The table lists the formation energy, effective hole mass and band gap of 6 crystals of space group Pmn2_1, calculated with PBE in VASP 6.6.1.

```
crystal     formation energy (eV/atom)  hole mass (mₑ)  band gap (eV)
Ca2SeSO6                       -2.0044             2.9          4.215
GePbCl4                        -0.9796             2.2          2.816
Al2SbAs                        -0.3038             0.3          0.935
HfTiNi2Sn2                     -0.5745             0.7          0.391
Cs2InAuI6                      -0.9238             1.0          0.328
GaInN2                         -0.1387             0.1          0.312
```

The ranking by effective hole mass is the exact inverse of the ranking by formation energy.

These calculations do not establish whether all of these crystals can be synthesised. Some are known only as computed structures.